The table below collects the maximum gap near the Fermi level and maximum atomic spin moment for 8 point defects in crystals that contain zinc, computed with PBE in CP2K 2026.2. One thing to keep in mind is that the structures were relaxed beforehand with a different method, r2SCAN.

```
crystal,crystal structure,defect,max. gap near the Fermi level (eV),max. spin moment of an atom (μB)
InGaZnO4,R3m,"Hg-doped, cell of 28 atoms",0.30,0.259
Zn3TeSeS,P3m1,"Zn vacancy (next to 1 S and 3 Se), cell of 35 atoms",0.83,0.000
Zn6WTeN8,Pm,6.25% C,0.87,0.518
ZnCr2O4,I4_1/amd,"O vacancy, cell of 27 atoms",1.04,3.108
Mg2ZnO3,P-3m1,4.17% N,1.47,0.687
Mg6ZnO7,C2/m,"Sb-doped, cell of 42 atoms",1.91,0.513
Sr2ZnMoO6,I4/m,"Sr vacancy, cell of 29 atoms",2.33,0.000
ZnF2,Pbcn,"Zn vacancy, cell of 23 atoms",4.09,0.154
```

There is no obvious connection in this table between the maximum atomic spin moment of a crystal and its maximum gap near the Fermi level.